## On the minimum optical phonon frequency, basal-plane lattice thermal conductivity at 300 K and band gap of crystals that contain zinc

This section turns to 7 crystals that contain zinc, whose minimum optical phonon frequency, basal-plane lattice thermal conductivity at 300 K and band gap were computed with r2SCAN as implemented in the unnamed code and are listed in the table that follows.

| crystal | structure | min. optical phonon at Γ (cm⁻¹) | basal-plane lattice thermal conductivity at 300 K (W/(m K)) | band gap (eV) |
|---|---|---|---|---|
| Zn3Be2SeS4 | I-4m2 | 73.97 | 26 | 3.331 |
| Zn5Se4S | R3m | 39.21 | 15 | 1.894 |
| MgZn3Te4 | P3m1 | 31.79 | 12 | 1.841 |
| MgZn2Te3 | P3m1 | 37.25 | 11 | 1.876 |
| Zn3CdSeS3 | R3m | 65.88 | 11 | 2.003 |
| Cu2ZnSnS4 | I-42m | 75.22 | 10 | 0.334 |
| ZnCd5Se6 | P3m1 | 21.59 | 5 | 1.063 |

Within this set, Zn3Be2SeS4 has the largest band gap, at 3.331 eV, whereas Cu2ZnSnS4 has the smallest band gap, at 0.334 eV. In most cases, a crystal whose basal-plane lattice thermal conductivity at 300 K is higher than that of another also has the larger band gap of the two, though some pairs depart from this pattern. MgZn3Te4 runs against this tendency: its basal-plane lattice thermal conductivity at 300 K of 12 W/(m K) is higher than that of Zn3CdSeS3 (11 W/(m K)), yet its band gap, 1.841 eV, is smaller than the 2.003 eV found for Zn3CdSeS3. These results say nothing about whether each crystal can be made in practice, and some of the structures considered are purely hypothetical.